Crystals of space group P4/mmm: Fermi velocity and density of states near the Fermi level

We look at the Fermi velocity and density of states near the Fermi level of 12 crystals of space group P4/mmm. The numbers are calculated, not measured. The method is LDA, and the program is GPAW. Structure relaxation was done separately, with r2SCAN. The mean atomic mass follows from the formula, not from the calculations.

| crystal | mean Fermi velocity (×10⁵ m/s) | DOS within 0.2 eV of the Fermi level (states/eV per atom) | mean atomic mass (u) |
|---|---|---|---|
| ZnAgH2 | 11.3 | 0.17 | 43.82 |
| Al3Cu | 11.1 | 0.29 | 36.12 |
| GaInSb2 | 8.7 | 0.58 | 107.02 |
| Al3Pt | 8.5 | 0.33 | 69.01 |
| ZnPbSeS | 7.4 | 0.21 | 95.90 |
| HgPbSeS | 6.8 | 0.25 | 129.71 |
| NbMoC2 | 6.7 | 0.46 | 53.22 |
| Al3Co | 5.7 | 0.46 | 34.97 |
| ReW3 | 5.5 | 0.66 | 184.43 |
| Al2RhIr | 4.5 | 0.29 | 87.27 |
| Cr3Re | 3.5 | 1.07 | 85.55 |
| TaCo2Rh | 3.0 | 0.88 | 100.43 |

Look at the density of states near the Fermi level and the Fermi velocity side by side. Where the density of states near the Fermi level is higher, the Fermi velocity is mostly lower. One exception is GaInSb2 against Al2RhIr. GaInSb2 has the higher density of states near the Fermi level (0.58 states/eV per atom against 0.29 states/eV per atom). Yet its Fermi velocity is higher: 8.7 ×10⁵ m/s against 4.5 ×10⁵ m/s. Likewise, compare Al3Cu with ZnPbSeS. The density of states near the Fermi level of Al3Cu is 0.29 states/eV per atom, and that of ZnPbSeS is 0.21 states/eV per atom. The higher density of states near the Fermi level belongs to Al3Cu. The Fermi velocity of Al3Cu is nevertheless higher, with 11.1 ×10⁵ m/s against 7.4 ×10⁵ m/s. Of all crystals in the table, ZnAgH2 has the highest Fermi velocity, at 11.3 ×10⁵ m/s. The lowest Fermi velocity belongs to TaCo2Rh, at 3.0 ×10⁵ m/s.